## Calculated electron affinity and minimum direct gap for sheets that contain tungsten

This file holds electron affinity and minimum direct gap for 6 sheets that contain tungsten. The values come from LDA calculations run in GPAW. Before these calculations, all structures had been relaxed with rev-vdW-DF2.

| crystal | form | electron affinity (eV) | minimum direct gap (eV) |
|---|---|---|---|
| WO2 | turned 180°, O over O | 5.332 | 1.692 |
| WMoS4 | single layer | 4.317 | 1.751 |
| WS2 | 3 layers | 4.291 | 1.806 |
| WSe2 | 3 layers | 4.047 | 1.544 |
| WTe2 | parallel, Te over Te | 3.865 | 1.074 |
| WTeSe | single layer | 3.559 | 1.371 |

Sorting by electron affinity roughly sorts by minimum direct gap too. Crystals with a larger electron affinity mostly have a larger minimum direct gap. One exception is WO2. It has a larger electron affinity than WS2 (5.332 eV against 4.291 eV), but its minimum direct gap is smaller (1.692 eV against 1.806 eV). WO2 has the largest electron affinity in the table, 5.332 eV. WTeSe has the smallest electron affinity, 3.559 eV.